The table below lists the band gaps of 10 crystals that contain magnesium, as they were calculated with WC in FLEUR. The calculations started from structures that had already been relaxed with r2SCAN. The column with the mean atomic mass did not come from the calculations but from the formulas.

| crystal | structure | band gap (eV) | mean atomic mass (u) |
|---|---|---|---|
| MgAlAu2 | P6_3/mmc | 0.00 | 111.3 |
| Mg4TeSe3 | Pm-3m | 1.23 | 57.7 |
| Mg4SiSnO8 | F-43m | 3.17 | 26.6 |
| Sr2MgWO6 | I4/m | 3.00 | 47.9 |
| Mg3Al2N4 | C2/c | 2.87 | 20.3 |
| La3MgO | Pm-3m | 0.00 | 91.4 |
| MgMnTeSe | Pmm2 | 1.51 | 71.5 |
| Lu3MgO | Pm-3m | 0.00 | 113.0 |
| MgHgTe2 | P-4m2 | 0.52 | 120.0 |
| MgPt | CsCl type | 0.00 | 109.7 |

As a tendency, the band gap decreased across the table as the mean atomic mass increased. This did not hold for MgHgTe2 and La3MgO. The mean atomic mass of MgHgTe2 was higher (120.0 u against 91.4 u), while its band gap was larger (0.52 eV against 0.00 eV).

As a rule, WC underestimates band gaps compared with measurement.